Calculated volume per atom, Fermi velocity, formation energy and maximum atomic spin moment are given here for 13 crystals that contain europium. The method is PBE, and the program is VASP 6.6.1.

```
crystal            volume per atom (Å³)  mean Fermi velocity (×10⁵ m/s)  formation energy (eV/atom)  max. spin moment of an atom (μB)
EuTe (rock salt)                  34.66                           1.435                      −1.694                             6.617
Eu2HgBi (Heusler)                 31.22                           3.120                      −0.729                             6.690
EuZnTe2 (R-3m)                    29.80                           1.287                      −0.827                             6.587
Eu2CdHg (Heusler)                 29.79                           2.410                      −0.472                             6.591
Eu2AlHg (Heusler)                 28.38                           2.053                      −0.397                             6.548
EuSe (rock salt)                  28.32                           1.424                      −2.051                             6.595
Eu2SeS (R-3m)                     26.55                           1.423                      −2.108                             6.581
EuZnSe2 (R-3m)                    24.18                           1.334                      −1.131                             6.598
EuZnS2 (R-3m)                     20.93                           1.370                      −1.225                             6.594
EuCuO2 (R-3m)                     16.86                           0.985                      −2.035                             6.114
EuO (rock salt)                   16.16                           1.364                      −2.829                             6.572
EuGeN2 (P3m1)                     16.16                           0.914                      −0.304                             6.369
EuSiN2 (P3m1)                     14.05                           1.263                      −0.624                             6.513
```

At 34.66 Å³, EuTe has the largest volume per atom in the table. At the other end stands EuSiN2, with 14.05 Å³. The table shows a tendency. As the volume per atom grows, the Fermi velocity mostly grows as well. One exception is EuZnTe2. Its volume per atom of 29.80 Å³ exceeds the 26.55 Å³ of Eu2SeS. Its Fermi velocity, 1.287 ×10⁵ m/s, is nevertheless lower than the 1.423 ×10⁵ m/s of Eu2SeS. Averaged over the 3 crystals that contain mercury, the volume per atom is 29.80 Å³. Averaged over the others, it is 22.77 Å³.